## Calculated lattice parameter b, band gap and mean nearest-neighbour distance of crystals of space group P2_1/c that contain selenium

The table covers 11 crystals of space group P2_1/c that contain selenium. Their lattice parameter b, band gap and mean nearest-neighbour distance were obtained from calculations with PBEsol in the unnamed code. Mean atomic masses are taken from the chemical formula, not calculated.

| crystal | mean atomic mass (u) | b (Å) | band gap (eV) | mean nearest-neighbour distance (Å) |
|---|---|---|---|---|
| HfSe2 | 112.1 | 6.65 | 0.382 | 2.64 |
| IrSnSe | 130.0 | 6.34 | 0.521 | 2.51 |
| RuPSe | 70.3 | 5.91 | 0.313 | 2.38 |
| Li2SeO4 | 22.4 | 5.15 | 4.187 | 1.73 |
| TaInSe2S2 | 86.3 | 6.34 | 0.000 | 2.48 |
| ZrSe2 | 83.1 | 6.67 | 0.157 | 2.65 |
| HfVSe4 | 90.9 | 6.42 | 0.000 | 2.49 |
| NbVSe4 | 76.6 | 6.37 | 0.000 | 2.49 |
| Sb2Se5 | 91.2 | 5.19 | 0.500 | 2.48 |
| TiSe2 | 68.6 | 6.22 | 0.000 | 2.49 |
| FeAsSe | 69.9 | 5.78 | 0.542 | 2.31 |

The largest lattice parameter b belongs to ZrSe2 and the smallest lattice parameter b to Li2SeO4. Across the table, mean nearest-neighbour distance and lattice parameter b largely rise together. IrSnSe and HfVSe4 do not follow this: IrSnSe has the larger mean nearest-neighbour distance (2.51 Å against 2.49 Å), but its lattice parameter b is smaller (6.34 Å against 6.42 Å). In the series TiSe2 6.22 Å, ZrSe2 6.67 Å, HfSe2 6.65 Å, one element moves down its group, but the lattice parameter b does not change in one direction throughout.